The table lists effective electron mass and mean nearest-neighbour distance for 13 crystals that contain germanium, calculated with PBE in GPAW.

| crystal | structure | electron mass (mₑ) | mean nearest-neighbour distance (Å) |
|---|---|---|---|
| Si5GeN8 | Pm | 0.5 | 1.7554 |
| GeO2 | P3_221 | 0.4 | 1.7800 |
| Si3Ge3N8 | P-6 | 0.4 | 1.7815 |
| In2SiGeO7 | Cm | 0.3 | 1.7830 |
| Si5GeN8 | R-3m | 0.3 | 1.8328 |
| ZrSi3Ge2N8 | C2/m | 0.4 | 1.8756 |
| TiGe2SnO6 | Amm2 | 0.7 | 1.9215 |
| SiGe5N8 | R-3m | 0.3 | 1.9297 |
| HfGeO4 | P-4m2 | 0.2 | 1.9638 |
| Ti2Ge3SnO9 | P4/mmm | 0.3 | 2.0980 |
| SiGe | Cm | 0.3 | 2.4033 |
| Mg2Ge2As3P | C2 | 0.1 | 2.4548 |
| Ge2TeS | Pm | 0.2 | 2.5643 |

Mean nearest-neighbour distance is largest for Ge2TeS (2.5643 Å) and smallest for Si5GeN8 (Pm) (1.7554 Å). Crystals with a larger effective electron mass mostly have a smaller mean nearest-neighbour distance, with some exceptions.

TiGe2SnO6 and GeO2 go against this: TiGe2SnO6 has the larger effective electron mass (0.7 mₑ against 0.4 mₑ) but the larger mean nearest-neighbour distance (1.9215 Å against 1.7800 Å). A further exception is ZrSi3Ge2N8 versus In2SiGeO7. Despite the larger effective electron mass of ZrSi3Ge2N8, 0.4 mₑ against 0.3 mₑ, its mean nearest-neighbour distance is larger, 1.8756 Å against 1.7830 Å.